# Crystals that contain oxygen: band gaps

This table summarizes band gaps of 12 crystals that contain oxygen, as computed at the r2SCAN+rVV10 level with VASP. The structures used here come from relaxations with PBE. Mean atomic mass is derived from composition, not from the calculations.

\begin{tabular}{lrrr}
\hline
crystal & structure & band gap (eV) & mean atomic mass (u) \\
\hline
CsLiH4SO5 & Cm & 4.828 & 21.3 \\
ScBiO3 & R3m & 3.203 & 60.4 \\
PbZrO3 & Amm2 & 3.037 & 69.3 \\
Ge2N2O & Imm2 & 2.824 & 37.9 \\
Na2TaNbO6 & Amm2 & 2.681 & 41.6 \\
SnO2 & rutile & 1.323 & 50.2 \\
WSn3O8 & P2 & 0.745 & 55.7 \\
NbMnO4 & Cmmm & 0.587 & 35.3 \\
Na2ReMoO6 & R-3 & 0.000 & 42.4 \\
CoPtO2 & R-3m & 0.000 & 71.5 \\
Ba2TiNbO6 & P4/mmm & 0.000 & 51.1 \\
Sr2ZnOsO6 & P4/mmm & 0.000 & 52.7 \\
\hline
\end{tabular}

For Na2TaNbO6 and Na2ReMoO6, the mean atomic masses almost coincide at 41.6 u and 42.4 u, while the band gaps are 2.681 eV and 0.000 eV. The tabulated values show no consistent link between mean atomic mass and band gap.